**How crystals of space group P31m differ in minimum optical phonon frequency, mean nearest-neighbour distance, maximum zone-centre phonon frequency without LO shift and lattice parameter c**

Calculations with PET-OMat-S+D3(BJ) in UPET give the minimum optical phonon frequency, mean nearest-neighbour distance, maximum zone-centre phonon frequency without LO shift and lattice parameter c of 13 crystals of space group P31m, collected in the table below.

| crystal | min. optical phonon at Γ (cm⁻¹) | mean nearest-neighbour distance (Å) | max. phonon at Γ, no LO shift (cm⁻¹) | c (Å) |
|---|---|---|---|---|
| MgZn3Sn2Se6 | 12.26 | 2.5402 | 275.13 | 7.68 |
| MgZn3Pb2Se6 | 16.78 | 2.5526 | 287.30 | 7.53 |
| Cd6Te5Se | 24.33 | 2.7527 | 177.65 | 7.48 |
| Hg6TeS5 | 16.12 | 2.5847 | 271.91 | 6.97 |
| Cd6TeS5 | 35.39 | 2.5602 | 290.38 | 6.89 |
| MgZn3Hg2Se6 | 29.68 | 2.4994 | 309.63 | 6.88 |
| In6As5N | 39.71 | 2.4458 | 467.76 | 6.86 |
| MgZn3Be2Se6 | 61.74 | 2.3286 | 499.86 | 6.37 |
| Sn3Se5S | 60.52 | 2.6730 | 278.61 | 6.00 |
| ScIn5N6 | 94.40 | 2.1390 | 583.23 | 5.69 |
| In5BN6 | 94.51 | 1.9140 | 785.74 | 5.44 |
| Sc2Al3InN6 | 154.59 | 1.9442 | 704.60 | 5.37 |
| AlGa3In2N6 | 117.70 | 1.9555 | 729.92 | 5.35 |

Where the minimum optical phonon frequency is higher, the lattice parameter c is mostly smaller. The tendency has exceptions, among them MgZn3Pb2Se6 and Hg6TeS5. Although the minimum optical phonon frequency of MgZn3Pb2Se6 is higher, at 16.78 cm⁻¹ against 16.12 cm⁻¹, its lattice parameter c is larger: 7.53 Å against 6.97 Å.